Density of states near the Fermi level and minimum optical phonon frequency of crystals of three elements

This table gives 9 crystals of three elements with their density of states near the Fermi level and minimum optical phonon frequency, calculated in the unnamed plane-wave code with PBEsol.

```
crystal,structure,DOS within 0.2 eV of the Fermi level (states/eV per atom),min. optical phonon at Γ (cm⁻¹)
LaVMo2,P2/m,1.1,56.77
LaGa3Rh,I4mm,0.6,68.12
Ta2NbRu3,P4/mmm,0.7,68.67
SrPtSb,P-6m2,0.5,74.72
Au2PdSn,P-6m2,0.5,87.49
MgNbPt2,P4/mmm,0.4,91.71
Al4Ni5Cu,P4/mmm,0.5,96.87
NbAl2Ru3,P4/mmm,0.4,99.03
NiPdSi4,P4/mmm,0.3,106.24
```

The highest minimum optical phonon frequency belongs to NiPdSi4 (106.24 cm⁻¹), the lowest minimum optical phonon frequency to LaVMo2 (56.77 cm⁻¹). Crystals with a higher minimum optical phonon frequency mostly have a lower density of states near the Fermi level, with some exceptions. Ta2NbRu3 and LaGa3Rh go against this: Ta2NbRu3 has the higher minimum optical phonon frequency (68.67 cm⁻¹ against 68.12 cm⁻¹) but the higher density of states near the Fermi level (0.7 states/eV per atom against 0.6 states/eV per atom).